### Elastic constant C33 and elastic constant C44, calculated for crystals that contain phosphorus

Calculated with PET-OMAD-S in UPET, the elastic constant C33 and elastic constant C44 of 9 crystals that contain phosphorus are listed here. The mean atomic mass column follows directly from each formula.

| crystal | structure | mean atomic mass (u) | C33 (GPa) | C44 (GPa) |
|---|---|---|---|---|
| Ca6AsPCl6 | P4/mmm | 39.9 | 102 | 21.24 |
| Al3Ga5As5P3 | P3m1 | 56.1 | 149 | 31.39 |
| AlGa4P5 | I-4 | 46.1 | 119 | 57.83 |
| CaGa2P2 | P6_3/mmc | 48.3 | 117 | 44.03 |
| AlIn2AsP2 | I-4m2 | 65.6 | 92 | 39.92 |
| SiSnP2 | I-42d | 52.2 | 32 | 17.76 |
| LiAlPI | R3m | 47.9 | 37 | 7.39 |
| Na2CuPS4 | I-4 | 33.6 | 27 | 16.86 |
| Ga2InBiP2 | P3m1 | 87.5 | 108 | 22.73 |

A higher elastic constant C44 tends to go with a higher elastic constant C33, though not without exceptions. CaGa2P2 and Al3Ga5As5P3 go against this tendency. The elastic constant C44 of CaGa2P2 is 44.03 GPa and that of Al3Ga5As5P3 is 31.39 GPa, but the elastic constant C33 of CaGa2P2, 117 GPa, is lower than that of Al3Ga5As5P3, 149 GPa.

The highest elastic constant C44 is that of AlGa4P5, at 57.83 GPa, and the lowest is that of LiAlPI, at 7.39 GPa. Mean elastic constant C44: 38.99 GPa for the 4 crystals that contain gallium, 20.63 GPa for the others.

These calculations do not show whether all of these crystals can be made, and some exist only on paper.